### Table of volume per atom, formation energy and density for crystals that contain zirconium

We calculate the volume per atom, formation energy and density of 7 crystals that contain zirconium with r2SCAN, using VASP, and collect the results below. The mean atomic mass column reflects the formula of each crystal, not a computed value.

\begin{tabular}{lrrrrr}
\hline
crystal & structure & volume per atom (Å³) & formation energy (eV/atom) & mean atomic mass (u) & density (g/cm³) \\
\hline
Li4ZrTiO6 & C2 & 9.30 & -2.9693 & 21.90 & 3.91 \\
ZrWS4 & Pc & 19.32 & -0.9744 & 67.22 & 5.78 \\
Sr2ZrSnO6 & P4/mcc & 13.65 & -3.0825 & 48.12 & 5.85 \\
ZrTi3Nb2N6 & P4/mmm & 10.42 & -1.6807 & 42.06 & 6.70 \\
ZrSnPb2O6 & P4mm & 14.19 & -2.1862 & 72.03 & 8.43 \\
ZrHf3O8 & Pmmm & 10.72 & -3.8202 & 62.89 & 9.74 \\
ZrNbAu2 & Amm2 & 18.55 & -0.2453 & 144.52 & 12.93 \\
\hline
\end{tabular}

At 12.93 g/cm³, the density of ZrNbAu2 is the highest in the set. Li4ZrTiO6 has the lowest, 3.91 g/cm³. In general, where the mean atomic mass is higher, the density is higher too. The trend fails for ZrWS4 against ZrTi3Nb2N6: ZrWS4 leads in mean atomic mass (67.22 u against 42.06 u), but its density is lower (5.78 g/cm³ against 6.70 g/cm³). With a volume per atom of 19.32 Å³ against 10.42 Å³, the atoms of ZrWS4 take up more room than those of ZrTi3Nb2N6. This makes ZrWS4 less dense despite its heavier atoms, since density is mean atomic mass over volume per atom.